Band gaps of crystals of space group C2/c

The band gaps tabulated here were calculated for 12 crystals of space group C2/c. The calculations used HSE06@PBE and were run in GPAW. Structural relaxation was carried out separately, with PBE, before the present calculations were run. Mean atomic masses are included for reference. They are fixed by the composition and do not come from the calculations.

```
crystal,band gap (eV),mean atomic mass (u)
AgAuAs2O6,3.240,55.1
CaAg2O2,2.379,57.6
Zn2As3I,1.593,80.4
Hg2As3I,1.192,125.5
Si2SnO6,4.848,30.1
NaLiGe2,0.551,43.8
Li6Hf2Se7,2.519,63.4
K3GaP2,1.884,41.5
SbAsO5,3.505,39.5
NaLiC2,4.687,13.5
Pb3TeSe2,0.861,151.2
Y2GeO5,5.754,41.3
```

There is a general tendency for the band gap to be smaller where the mean atomic mass is higher, although the pattern is not strict. Zn2As3I and NaLiGe2 illustrate an exception: the mean atomic mass of Zn2As3I (80.4 u) is higher than that of NaLiGe2 (43.8 u), but the band gap of Zn2As3I (1.593 eV) is larger than that of NaLiGe2 (0.551 eV). Although the mean atomic mass of K3GaP2 (41.5 u) is close to that of Y2GeO5 (41.3 u), their band gaps differ markedly: 1.884 eV against 5.754 eV.